Below you will find 11 films that contain lead with their band gap, ionisation energy and electron affinity, all of them computed with r2SCAN+rVV10 in VASP. These values were computed on structures that had already been relaxed with PBEsol.

```
crystal,crystal structure,film,band gap (eV),ionisation energy (eV),electron affinity (eV)
Pb4Se3S(110),P4/mmm,6.0 Å,1.641,4.490,2.849
CdPbTeSe(11-20),R3m,6.4 Å,1.951,5.144,3.194
Sn4PbSe5(110),I4/mmm,6.0 Å,0.825,4.041,3.216
PbS(110),rock salt,12.5 Å,1.309,4.635,3.325
PbSe(110),rock salt,8.6 Å,1.312,4.830,3.518
SnPbTe2(110),–,"10 Å, Sn at the surface",0.292,4.060,3.768
Pb4TeSe2S(100),I4/mmm,15.4 Å,0.542,4.340,3.799
PbTe(110),rock salt,13.7 Å,0.954,4.875,3.921
SnPbTeS(11-20),R3m,6.5 Å,0.441,4.455,4.013
PbGeO3(001),C2/m,20.1 Å,1.499,5.537,4.038
BaPbTe2(110),–,"10 Å, Pb at the surface",0.993,5.516,4.523
```

The ionisation energy ranges from 4.041 eV for Sn4PbSe5(110) to 5.537 eV for PbGeO3(001). As a rule, a larger band gap goes with a higher ionisation energy in this table, with some exceptions. Compare Pb4Se3S(110) and BaPbTe2(110): the band gap is larger for Pb4Se3S(110) (1.641 eV, against 0.993 eV), but the ionisation energy is lower (4.490 eV, against 5.516 eV). The same happens with CdPbTeSe(11-20) and PbGeO3(001). Although CdPbTeSe(11-20) has a larger band gap than PbGeO3(001) (1.951 eV versus 1.499 eV), it has an ionisation energy of 5.144 eV, which is lower than the 5.537 eV found for PbGeO3(001). For the 3 crystals that contain tin, the average ionisation energy is 4.185 eV. For all the others it is 4.921 eV.